# Point defects in crystals that contain silicon and their calculated maximum gap near the Fermi level, distance to the site's neighbours and change in volume per atom

For 16 point defects in crystals that contain silicon, I calculated the maximum gap near the Fermi level, distance to the site's neighbours and change in volume per atom with PBEsol, using the unnamed code. The values are collected below.

```
crystal     crystal structure                                                               defect  max. gap near the Fermi level (eV)  mean distance to neighbours (Å)  change in volume (%)
SiO2                   P3_221                                                              5.56% N                               4.100                             1.71                  0.67
MgSiN2                 Pna2_1                                            F-doped, cell of 32 atoms                               2.681                             1.90                  1.21
Si3SnC4                  P3m1  N-doped, −1.5% biaxial strain in the (0001) plane, cell of 32 atoms                               0.312                             1.94                 -0.33
CaSiO3       cubic perovskite                                           Bi-doped, cell of 40 atoms                               3.320                             2.04                  9.21
Si4Ge                    R-3m                                            B-doped, cell of 40 atoms                               0.344                             2.09                 -2.28
Si13Sn                     R3                                            B-doped, cell of 28 atoms                               0.288                             2.11                 -3.16
Si3N4                   I-43d                                           Ce-doped, cell of 56 atoms                               1.544                             2.15                  3.05
TiNiSi           half-Heusler                                           Co-doped, cell of 24 atoms                               0.800                             2.37                  0.13
Zn2Si2As3P                 C2                                           Ga-doped, cell of 48 atoms                               1.030                             2.40                  0.35
CdSiP2                  I-42d                                                               25% Ga                               0.658                             2.41                 -2.15
Si7Ge                    Pmm2                                           As-doped, cell of 32 atoms                               0.276                             2.42                 -0.36
HfSiC2                 P6_3mc                   6.25% As, +0.8% biaxial strain in the (0001) plane                               0.812                             2.44                  2.56
Si5Ge7                     C2                                           As-doped, cell of 36 atoms                               0.413                             2.48                  0.09
SrSiO3       cubic perovskite                                           Sc-doped, cell of 40 atoms                               2.939                             2.55                  0.24
SiGe              zinc blende                                                             6.25% In                               0.346                             2.56                  1.69
MgSiP2                  I-42d                                           In-doped, cell of 40 atoms                               1.154                             2.57                 -0.04
```

Within this table, knowing the distance to the site's neighbours of a crystal tells one little about its maximum gap near the Fermi level. The distance to the site's neighbours ranges from 1.71 Å for SiO2 with 5.56% N to 2.57 Å for In-doped MgSiP2. For Sc-doped SrSiO3 the distance to the site's neighbours is 2.55 Å, and for In-doped MgSiP2 it is 2.57 Å, so the two are close. Their maximum gaps near the Fermi level, however, are 2.939 eV and 1.154 eV.